This entry collects surface energy, band gap and ionisation energy for 13 films that contain gallium. None of the values is measured: I calculated all of them in ABINIT 10.8.3 with PBEsol.

```
crystal          crystal structure    film  surface energy (J/m²)  band gap (eV)  ionisation energy (eV)
GaInP2(11-20)                  R3m   4.0 Å                    0.6          1.782                     5.5
GaAl3N4(010)                    Cm   4.7 Å                    2.4          1.836                     5.5
AlGaSbP(11-20)                P3m1   6.1 Å                    0.6          0.382                     5.1
GaInSb2(11-20)                P3m1   6.7 Å                    0.4          0.470                     4.9
AlGa5P6(010)                    Cm  17.3 Å                    0.9          0.948                     5.4
Ga5As2P3(11-20)                R3m   3.9 Å                    0.6          1.650                     5.4
Al4GaAsP4(010)                  Cm   3.9 Å                    0.8          2.006                     5.9
Al2GaP3(010)                  Imm2  17.4 Å                    1.0          1.041                     5.5
AlGaO3(11-20)                  R3c   4.9 Å                    1.7          2.047                     6.8
Ga5As3P2(11-20)                R3m   5.9 Å                    0.8          0.211                     5.2
Ga5SbP4(100)                 I-4m2   7.9 Å                    0.7          0.471                     4.6
Al2GaAs3(100)                I-4m2   4.0 Å                    0.6          1.731                     5.5
GaAlN2(11-20)                 P3m1   6.3 Å                    2.1          2.275                     5.9
```

Where one crystal has a higher ionisation energy than another, its band gap is usually larger too. The tendency does not hold for Ga5As3P2(11-20) and Ga5SbP4(100): with 5.2 eV the ionisation energy of Ga5As3P2(11-20) is higher than the 4.6 eV of Ga5SbP4(100), while the band gap of Ga5As3P2(11-20), 0.211 eV, is smaller than that of Ga5SbP4(100), 0.471 eV. The highest ionisation energy in the table belongs to AlGaO3(11-20) (6.8 eV), the lowest to Ga5SbP4(100) (4.6 eV).